Calculated with PBE in the unnamed code, the lattice parameter a and band gap of 8 crystals of space group P-6 that contain nitrogen are listed here.

| crystal | a (Å) | band gap (eV) |
|---|---|---|
| Si3Ge3N8 | 7.8909 | 2.97 |
| Hf3Si3N8 | 8.3705 | 2.25 |
| Ti3Si3N8 | 8.0803 | 1.93 |
| Sc3V3N8 | 8.4645 | 0.61 |
| Ge3Sn3N8 | 8.5155 | 0.55 |
| Sr6AlGaN6 | 7.6310 | 0.55 |
| Ba3SrH6Se12N2 | 8.6025 | 0.18 |
| V3In3N8 | 8.6626 | 0.17 |

A larger band gap tends to go with a smaller lattice parameter a, with some exceptions. Hf3Si3N8 and Sr6AlGaN6 go against this tendency. The band gap of Hf3Si3N8 is 2.25 eV and that of Sr6AlGaN6 is 0.55 eV, but the lattice parameter a of Hf3Si3N8, 8.3705 Å, is larger than that of Sr6AlGaN6, 7.6310 Å.